## Computed electron affinity and surface energy for films that contain oxygen

Calculated values of electron affinity and surface energy for 8 films that contain oxygen are collected in the table. All calculations used r2SCAN and were run in the unnamed code.

| crystal | crystal structure | film | electron affinity (eV) | surface energy (J/m²) |
|---|---|---|---|---|
| ThZrTiO6(010) | Cm | 7.8 Å | 2.69 | 1.041 |
| RbReO4(001) | I4_1/a | 16.2 Å | 3.13 | 0.181 |
| AmRbO2F2(11-20) | R-3m | 4.2 Å | 3.23 | 0.265 |
| Mg2ZnCdO4(11-20) | P3m1 | 5.0 Å | 3.59 | 1.206 |
| GaHO2(010) | Pnma | 7.4 Å | 3.69 | 1.461 |
| Li3AlGa2O6(010) | Cm | 9.2 Å | 3.76 | 0.891 |
| SrSnO3(001) | Pnma | 8.6 Å | 4.36 | 1.405 |
| SnO2(101) | rutile | 5.3 Å | 6.14 | 1.628 |

Crystals with a higher surface energy tend to have a larger electron affinity as well. One departure from this trend concerns ThZrTiO6(010) and AmRbO2F2(11-20). Although the surface energy of ThZrTiO6(010) is higher (1.041 J/m² versus 0.265 J/m²), its electron affinity is smaller (2.69 eV versus 3.23 eV). Another counterexample concerns Mg2ZnCdO4(11-20) and Li3AlGa2O6(010). Although Mg2ZnCdO4(11-20) has the higher surface energy of the two (1.206 J/m² versus 0.891 J/m²), its electron affinity is smaller (3.59 eV versus 3.76 eV). SnO2(101) has the largest electron affinity in the table, at 6.14 eV, and ThZrTiO6(010) the smallest, at 2.69 eV.